**Table of band gap and effective electron mass for crystals that contain hafnium**

This page collects 12 crystals that contain hafnium together with their band gap and effective electron mass, which we calculated with TASK using GPAW 26.7.0. The crystal structures used here had been relaxed beforehand with r2SCAN. The mean atomic mass in the table was not calculated but simply worked out from each formula.

```
crystal           structure  band gap (eV)  electron mass (mₑ)  mean atomic mass (u)
HfRuTe         half-Heusler           0.86               0.170                   136
Zr3HfSe8              P-43m           1.42               0.556                    90
HfTiPt2S8              C2/m           0.70               0.487                    73
SrHfO3     cubic perovskite           5.19               0.503                    63
Ba2HfTiO6             Fm-3m           3.31               0.789                    60
Zr3HfS8               P-43m           1.87               0.624                    59
Hf2SiSnO8             I-4m2           5.20               0.752                    53
HfGeO4                 Cmmm           2.98               0.389                    53
Zr3HfO8               P-42m           5.33               0.913                    48
HfSi2PbO8              Imm2           2.49               0.350                    47
HfSiO4                F-43m           7.57               0.653                    45
Mg2HfGeO6                R3           6.11               0.892                    40
```

- Of all the crystals in the table, HfSiO4 has the largest band gap at 7.57 eV, while HfTiPt2S8 has the smallest at 0.70 eV.
- The mean atomic mass and the band gap broadly move in opposite directions here, with a higher mean atomic mass typically paired with a smaller band gap.
- The tendency does not hold for SrHfO3 and HfSi2PbO8. Although the mean atomic mass of SrHfO3 is higher (63 u against 47 u), its band gap is larger than that of HfSi2PbO8 (5.19 eV against 2.49 eV).
- The 8 crystals that contain oxygen have a mean band gap of 4.77 eV, while the others average 1.21 eV.

The calculations cannot confirm that all of these crystals can be produced, and some of them have so far existed only on paper.